VASP calculations at the Hartree-Fock level gave the cohesive energies of 10 crystals that contain strontium shown in the table. The calculations used crystal structures relaxed with r2SCAN. The mean atomic mass is not a result of the calculations. It follows directly from the chemical formula.

| crystal | structure | cohesive energy (eV/atom) | mean atomic mass (u) |
|---|---|---|---|
| SrC2 | C2/m | 4.13 | 37.2 |
| SrMgC4 | Cmmm | 3.86 | 26.7 |
| Sr2SiO4 | I4/mmm | 3.79 | 38.2 |
| SrMg2O3 | Immm | 3.46 | 30.7 |
| SrO | P6_3/mmc | 3.27 | 51.8 |
| SrO | NiAs type | 3.21 | 51.8 |
| Sr2SiGeN4 | I-4 | 2.74 | 41.5 |
| SrZn2O3 | Immm | 2.54 | 44.4 |
| SrPbO2 | P4/mmm | 2.37 | 81.7 |
| SrCd2O3 | Immm | 2.02 | 60.1 |

SrC2 has the highest cohesive energy (4.13 eV/atom) and SrCd2O3 the lowest (2.02 eV/atom). Crystals with a higher mean atomic mass mostly have a lower cohesive energy. SrO (P6_3/mmc) has a higher mean atomic mass than Sr2SiGeN4 (51.8 u against 41.5 u), but its cohesive energy is higher (3.27 eV/atom against 2.74 eV/atom). Separating the 7 crystals that contain oxygen from the others gives mean cohesive energies of 2.95 eV/atom and 3.58 eV/atom, respectively.